# Computed minimum optical phonon frequency and effective electron mass in crystals that contain tin

The table below lists the minimum optical phonon frequency and effective electron mass of 16 crystals that contain tin, which I calculated with PBEsol in the unnamed code.

```json
[
  {"crystal": "BaSrHfSnO6 (P4/nmm)", "min. optical phonon at Γ (cm⁻¹)": -136, "electron mass (mₑ)": 0.311},
  {"crystal": "Si3SnO8 (P-4m2)", "min. optical phonon at Γ (cm⁻¹)": -131, "electron mass (mₑ)": 0.747},
  {"crystal": "MgSn3C4N8 (R-3m)", "min. optical phonon at Γ (cm⁻¹)": -134, "electron mass (mₑ)": 0.565},
  {"crystal": "Si2GeSnO8 (P1)", "min. optical phonon at Γ (cm⁻¹)": 70, "electron mass (mₑ)": 0.618},
  {"crystal": "Mg2SnS3 (P-3m1)", "min. optical phonon at Γ (cm⁻¹)": 75, "electron mass (mₑ)": 0.377},
  {"crystal": "Ba3ZrSn2O9 (P4/mmm)", "min. optical phonon at Γ (cm⁻¹)": 75, "electron mass (mₑ)": 0.256},
  {"crystal": "SnC (P3m1)", "min. optical phonon at Γ (cm⁻¹)": 65, "electron mass (mₑ)": 0.086},
  {"crystal": "GeSn2N4 (P2_1/m)", "min. optical phonon at Γ (cm⁻¹)": 61, "electron mass (mₑ)": 0.126},
  {"crystal": "Si13Sn (R3)", "min. optical phonon at Γ (cm⁻¹)": 108, "electron mass (mₑ)": 0.258},
  {"crystal": "MgScGaSnN4 (Pm)", "min. optical phonon at Γ (cm⁻¹)": 100, "electron mass (mₑ)": 0.220},
  {"crystal": "HfGeSn2O8 (Pm)", "min. optical phonon at Γ (cm⁻¹)": 44, "electron mass (mₑ)": 0.324},
  {"crystal": "TiSnPb2O6 (Amm2)", "min. optical phonon at Γ (cm⁻¹)": -49, "electron mass (mₑ)": 0.356},
  {"crystal": "ThPtSn (half-Heusler)", "min. optical phonon at Γ (cm⁻¹)": 113, "electron mass (mₑ)": 0.305},
  {"crystal": "IrSnSe (P2_1/c)", "min. optical phonon at Γ (cm⁻¹)": 81, "electron mass (mₑ)": 2.739},
  {"crystal": "ZnSnO3 (C2/m)", "min. optical phonon at Γ (cm⁻¹)": 73, "electron mass (mₑ)": 0.170},
  {"crystal": "Sc2SiSnO7 (Cm)", "min. optical phonon at Γ (cm⁻¹)": 80, "electron mass (mₑ)": 0.612}
]
```

I find the highest minimum optical phonon frequency for ThPtSn, at 113 cm⁻¹, and the lowest for BaSrHfSnO6, at -136 cm⁻¹. I can make out no clear relation between effective electron mass and minimum optical phonon frequency in this table. For BaSrHfSnO6 and ThPtSn the effective electron mass is nearly the same, 0.311 mₑ and 0.305 mₑ, whereas the minimum optical phonon frequency is clearly different, -136 cm⁻¹ and 113 cm⁻¹. Negative numbers in the frequency column are not physical frequencies below zero. They stand for imaginary frequencies, and these indicate that the structure is unstable in this form.